### Calculated distance to the site's neighbours and change in volume per atom for tin-doped crystals that contain phosphorus

For 15 tin-doped crystals that contain phosphorus, the distance to the site's neighbours and change in volume per atom were calculated with GFN1-xTB using tblite 0.8.0, and the results are collected in the table.

<table>
<tr><th>crystal</th><th>crystal structure</th><th>defect</th><th>mean distance to neighbours (Å)</th><th>change in volume (%)</th></tr>
<tr><td>Al2AsP</td><td>P-4m2</td><td>Sn-doped, cell of 32 atoms</td><td>2.538</td><td>2.1</td></tr>
<tr><td>Al3AsP2</td><td>P3m1</td><td>Sn-doped, cell of 54 atoms</td><td>2.542</td><td>1.3</td></tr>
<tr><td>Al4AsP3</td><td>R3m</td><td>Sn-doped, cell of 32 atoms</td><td>2.543</td><td>2.1</td></tr>
<tr><td>In4AsP3</td><td>Cm</td><td>Sn-doped, cell of 32 atoms</td><td>2.559</td><td>−0.8</td></tr>
<tr><td>AlGa2In2P5</td><td>Cm</td><td>Sn-doped, cell of 30 atoms</td><td>2.579</td><td>−0.7</td></tr>
<tr><td>AlGaInP3</td><td>C222_1</td><td>Sn-doped, cell of 24 atoms</td><td>2.601</td><td>0.6</td></tr>
<tr><td>GaP</td><td>R3m</td><td>Sn-doped, +1.6% biaxial strain in the (111) plane, cell of 32 atoms</td><td>2.613</td><td>1.0</td></tr>
<tr><td>Al2Ga2AsP3</td><td>Fmm2</td><td>Sn-doped, cell of 32 atoms</td><td>2.641</td><td>1.2</td></tr>
<tr><td>GaAlP2</td><td>Cm</td><td>Sn-doped, cell of 24 atoms</td><td>2.651</td><td>−0.4</td></tr>
<tr><td>Al3Ga3As4P2</td><td>P3m1</td><td>Sn-doped, cell of 36 atoms</td><td>2.665</td><td>1.1</td></tr>
<tr><td>Ga2AsP</td><td>R3m</td><td>Sn-doped, cell of 28 atoms</td><td>2.673</td><td>1.2</td></tr>
<tr><td>Al7As5P2</td><td>R3m</td><td>Sn-doped, cell of 56 atoms</td><td>2.678</td><td>0.9</td></tr>
<tr><td>Ga5As4P</td><td>I-4</td><td>Sn-doped, cell of 30 atoms</td><td>2.688</td><td>1.2</td></tr>
<tr><td>InP</td><td>Imm2</td><td>Sn-doped, −1.2% biaxial strain in the (110) plane, cell of 32 atoms</td><td>2.751</td><td>1.4</td></tr>
<tr><td>In4As3P</td><td>P-42m</td><td>Sn-doped, +1.6% biaxial strain in the (001) plane, cell of 32 atoms</td><td>2.782</td><td>1.6</td></tr>
</table>

The values did not reveal any clear link between the change in volume per atom and the distance to the site's neighbours. Of the crystals in the table, Sn-doped In4As3P had the largest distance to the site's neighbours, at 2.782 Å, and Sn-doped Al2AsP the smallest distance to the site's neighbours, at 2.538 Å.